Maximum gap near the Fermi level and outward shift of the neighbours of point defects in crystals that contain tin

For each of 13 point defects in crystals that contain tin the table gives maximum gap near the Fermi level and outward shift of the neighbours from r2SCAN calculations run in VASP 6.6.1.

| crystal | crystal structure | defect | max. gap near the Fermi level (eV) | mean outward shift of neighbours (Å) |
|---|---|---|---|---|
| MgSn2Pb3Se6 | P3m1 | Se vacancy (site 5 of 6), cell of 35 atoms | 0.3 | -0.121 |
| TiPtSn | half-Heusler | Sn vacancy, cell of 23 atoms | 0.3 | 0.005 |
| Ge2Sn4Te3Se3 | P3m1 | Te vacancy (site 3 of 3), cell of 35 atoms | 0.3 | -0.016 |
| GeSnSeS | R3m | Sn vacancy, cell of 27 atoms | 0.5 | 0.141 |
| ZrSnSe2S2 | P-4 | Sn vacancy (next to 4 S), cell of 23 atoms | 1.0 | -0.866 |
| SnPb4TeSe4 | R3m | Pb vacancy (site 2 of 4), cell of 29 atoms | 0.8 | 0.100 |
| Hf2GeSnO8 | Cmmm | O vacancy (next to 1 Ge and 2 Hf), cell of 23 atoms | 2.4 | -0.158 |
| Si2GeSnO8 | C2 | O vacancy (site 3 of 4), cell of 23 atoms | 3.9 | -0.293 |
| MgSn2Se2S | P-3m1 | S vacancy, cell of 23 atoms | 0.5 | -0.091 |
| Si5Ge6Sn | Pm | Si-on-Ge antisite (site 6 of 6), cell of 24 atoms | 0.5 | -0.029 |
| SiGe2SnO8 | Imm2 | Ge vacancy (site 2 of 2), cell of 35 atoms | 1.8 | 0.106 |
| Ge3SnSe3S | R3m | Ge vacancy (next to 3 S and 3 Se), cell of 31 atoms | 0.5 | 0.048 |
| Ba2ZrSnO6 | P4/mmm | Ba vacancy, cell of 29 atoms | 3.8 | 0.095 |

The outward shift of the neighbours ranges from -0.866 Å for the Sn vacancy in ZrSnSe2S2 to 0.141 Å for the Sn vacancy in GeSnSeS. Here the outward shift of the neighbours gives no clear indication of the maximum gap near the Fermi level.